For 6 crystals of space group P-43m, the maximum zone-centre phonon frequency without LO shift, Young's modulus and Poisson's ratio were calculated with PBE. The program used was VASP. The table below shows the results. The mean atomic mass in the table is not a result of the calculations. It follows directly from the chemical formula.

```
crystal    mean atomic mass (u)  max. phonon at Γ, no LO shift (cm⁻¹)  Young's modulus (GPa)  Poisson's ratio
Na3LiBr4                  49.44                                271.40                     10             0.39
LiAg3Cl4                  59.04                                301.78                     12             0.42
NaSrIn3P4                 64.33                                346.50                     36             0.36
Cd4Te3Se                 113.93                                152.89                     36             0.35
Si3Sn5                    84.73                                316.13                     77             0.24
Si3C5                     18.04                                882.22                    499             0.15
```

When the crystals are compared by Poisson's ratio, those with a higher Poisson's ratio mostly have a lower Young's modulus. The tendency does not hold for LiAg3Cl4 and Na3LiBr4. For LiAg3Cl4, the Poisson's ratio is 0.42 and the Young's modulus is 12 GPa. For Na3LiBr4, they are 0.39 and 10 GPa. So LiAg3Cl4 has the higher Poisson's ratio but the higher Young's modulus. The highest Poisson's ratio in the table belongs to LiAg3Cl4 (0.42), and the lowest to Si3C5 (0.15).